The table lists 12 crystals of space group Pmn2_1 together with their densities of states near the Fermi level, calculated with r2SCAN in VASP. The geometries on which these values rest were obtained by relaxation with PBE. The mean atomic mass given in the table is not a result of the calculations but follows directly from the chemical formula.

<table>
<tr><th>crystal</th><th>DOS within 0.2 eV of the Fermi level (states/eV per atom)</th><th>mean atomic mass (u)</th></tr>
<tr><td>NiIrSi2</td><td>0.16</td><td>77</td></tr>
<tr><td>PdIrSiGe</td><td>0.19</td><td>100</td></tr>
<tr><td>CoAgSn2</td><td>0.53</td><td>101</td></tr>
<tr><td>CoAgSi2</td><td>0.40</td><td>56</td></tr>
<tr><td>Pt2SiGe</td><td>0.23</td><td>123</td></tr>
<tr><td>HfTaSiGe</td><td>0.48</td><td>115</td></tr>
<tr><td>ZrRuN</td><td>0.49</td><td>69</td></tr>
<tr><td>WBiSb</td><td>0.49</td><td>172</td></tr>
<tr><td>TiNbN</td><td>0.36</td><td>52</td></tr>
<tr><td>AlNi2As</td><td>0.29</td><td>55</td></tr>
<tr><td>ZrIrSi2</td><td>0.39</td><td>85</td></tr>
<tr><td>HfTiSi2</td><td>0.25</td><td>71</td></tr>
</table>

The mean atomic mass gives no reliable indication of the density of states near the Fermi level in this set. With almost equal mean atomic mass, at 100 u for PdIrSiGe and 101 u for CoAgSn2, the two crystals differ distinctly in density of states near the Fermi level, at 0.19 states/eV per atom and 0.53 states/eV per atom respectively. The highest density of states near the Fermi level in the table belongs to CoAgSn2, with 0.53 states/eV per atom, and the lowest to NiIrSi2, with 0.16 states/eV per atom.